Calculations with PBE+U in VASP 6.6.1 gave the net spin moment per atom and band gap on the k-point mesh shown here for 10 crystals of space group P6_3mc. Gaps under 0.1 eV are given as zero. The mean atomic mass follows directly from the formula of each crystal and is not a result of the calculations. Not all of the crystals listed are necessarily obtainable, and calculations of this kind cannot decide this. Some exist only on paper.

| crystal | net moment per atom (μB) | gap on the k-point mesh (eV) | mean atomic mass (u) |
|---|---|---|---|
| Sr4Gd3Cu3 | 2.375 | 0.00 | 101.3 |
| Li4EuLu3Sn4 | 0.593 | 0.00 | 98.3 |
| Li4Eu4GaSn3 | 2.480 | 0.00 | 88.5 |
| Cs3Rb3CoO4 | 0.000 | 0.46 | 70.7 |
| Rb6FeO4 | 0.000 | 0.65 | 57.5 |
| GdAl3BC2 | 1.004 | 0.00 | 39.0 |
| K6FeO4 | 0.432 | 0.00 | 32.2 |
| RbCrS2O6 | 0.300 | 2.42 | 29.8 |
| KV3F10 | 0.429 | 2.56 | 27.3 |
| Na6FeO4 | 0.000 | 0.11 | 23.4 |

Crystals with a larger band gap on the k-point mesh tend to have a smaller net spin moment per atom. An exception is KV3F10: its band gap on the k-point mesh is larger than that of Cs3Rb3CoO4 (2.56 eV against 0.46 eV), but its net spin moment per atom is larger (0.429 μB against 0.000 μB). A further exception is RbCrS2O6: its band gap on the k-point mesh is larger than that of Na6FeO4 (2.42 eV against 0.11 eV), yet its net spin moment per atom is larger (0.300 μB against 0.000 μB). Along the series Na6FeO4 0.11 eV, K6FeO4 0.00 eV, Rb6FeO4 0.65 eV, the band gap on the k-point mesh does not change monotonically down the group.